# Table of net spin moments per atom for crystals of space group R-3m

We calculated the net spin moments per atom of 11 crystals of space group R-3m. The method was PW91, and the program was FLEUR. The crystal structures were relaxed beforehand with PBEsol. The mean atomic mass comes from the formula alone, not from the calculations.

| crystal | mean atomic mass (u) | net moment per atom (μB) |
|---|---|---|
| MnS | 43.50 | 0.0 |
| Ga2Fe3Mo3 | 74.35 | 0.4 |
| Fe3Mo3Sn2 | 86.60 | 0.7 |
| LiHoSe2 | 82.45 | 1.0 |
| Fe2NiRu | 67.86 | 1.2 |
| Fe2NiCu | 58.48 | 1.4 |
| FePt | 125.46 | 1.6 |
| FeNi | 57.27 | 1.6 |
| FePd | 81.13 | 1.6 |
| LiGdSe2 | 80.53 | 1.8 |
| Mn3ZnO4 | 36.77 | 1.8 |

The mean atomic mass does not follow the net spin moment per atom in any clear way here.